Results for crystals that contain magnesium: formation energy and Young's modulus

Runs in VASP with r2SCAN+D3(BJ) gave the formation energy and Young's modulus of the 8 crystals that contain magnesium listed in the table.

| crystal | structure | formation energy (eV/atom) | Young's modulus (GPa) |
|---|---|---|---|
| MgO | rock salt | −3.11 | 339.89 |
| Mg3ICl5 | P31m | −2.06 | 26.95 |
| MgBr2 | CdI2 type | −1.91 | 32.49 |
| MgI2 | CdI2 type | −1.47 | 26.13 |
| Mg2AsCl | P3m1 | −1.23 | 35.05 |
| Mg3P2 | P-3m1 | −0.80 | 87.75 |
| Mg3Sb2 | P-3m1 | −0.48 | 55.86 |
| Mg2Si | antifluorite | −0.20 | 124.63 |

The highest Young's modulus in the table was found for MgO, at 339.89 GPa. The lowest Young's modulus was that of MgI2, at 26.13 GPa. The formation energy and the Young's modulus did not follow each other in any clear way here.